Crystals that contain strontium: density of states near the Fermi level and formation energy

Calculations with PBEsol in Quantum ESPRESSO provided the density of states near the Fermi level and formation energy of 14 crystals that contain strontium, which are summarized in the table below. Unlike the other columns, the mean atomic mass is taken from the formula and not from the calculations.

\begin{tabular}{lrrrr}
\hline
crystal & structure & DOS within 0.2 eV of the Fermi level (states/eV per atom) & formation energy (eV/atom) & mean atomic mass (u) \\
\hline
Sr3Cd2O5 & Immm & 0.099 & -1.9930 & 56.77 \\
SrCuP & P6\_3/mmc & 0.121 & -0.8558 & 60.71 \\
Sr2NbPbO6 & Fm-3m & 0.184 & -2.3638 & 57.13 \\
Sr3Cu2O5 & Immm & 0.231 & -2.0218 & 46.99 \\
SrHfBiSb & R3m & 0.241 & -0.6445 & 149.21 \\
Sr2TaRuO6 & P4/mmm & 0.273 & -2.5421 & 55.33 \\
SrCaZrVO6 & F-43m & 0.316 & -3.0451 & 36.59 \\
Sr2WO4 & I4/mmm & 0.326 & -2.5685 & 60.44 \\
SrHfNbPbO6 & F-43m & 0.340 & -2.7375 & 66.22 \\
Sr2HgOsO6 & Fm-3m & 0.440 & -1.6113 & 66.21 \\
Sr3Ni2O5 & Immm & 0.525 & -2.0792 & 46.02 \\
SrRuO3 & I4/mcm & 0.535 & -1.8907 & 47.34 \\
Sr2CdMoS6 & I4/m & 0.592 & -1.0058 & 57.60 \\
Sr2CoNiO6 & P4/mmm & 0.789 & -1.7214 & 38.89 \\
\hline
\end{tabular}

The highest density of states near the Fermi level in the table belongs to Sr2CoNiO6, at 0.789 states/eV per atom, and the lowest to Sr3Cd2O5, at 0.099 states/eV per atom. Comparing the density of states near the Fermi level with the mean atomic mass across the table reveals no consistent pattern.